CP2K 2026.2 calculations with PBE give the minimum direct gaps listed here for 10 crystals that contain oxygen. The mean atomic mass is not a calculated result. It follows from the formula.

| crystal | structure | minimum direct gap (eV) | mean atomic mass (u) |
|---|---|---|---|
| CuPbOF | P4/nmm | 0.529 | 76.4 |
| La4PClO4 | C2/m | 0.835 | 68.6 |
| BaTiSnPbO6 | F-43m | 2.619 | 60.7 |
| Ce3HfO8 | P4/mmm | 1.884 | 60.6 |
| BaTiO3 | P6_3/mmc | 1.670 | 46.6 |
| VAgO3 | C2/c | 2.081 | 41.4 |
| SiTeO4 | Cmmm | 1.136 | 36.6 |
| Li2MgPbAsPO8 | P3 | 4.142 | 34.2 |
| SiGeO4 | Pmmm | 2.434 | 27.5 |
| MgTiO3 | R3m | 3.084 | 24.0 |

Minimum direct gap ranges from 0.529 eV for CuPbOF to 4.142 eV for Li2MgPbAsPO8. A smaller minimum direct gap is mostly found in crystals whose mean atomic mass is higher. The trend fails for BaTiSnPbO6 against SiTeO4. Mean atomic mass: 60.7 u and 36.6 u. Minimum direct gap: 2.619 eV and 1.136 eV. So BaTiSnPbO6 has the higher mean atomic mass, yet its minimum direct gap is larger. These results say nothing about whether every listed crystal can be made, and some have never existed outside of paper.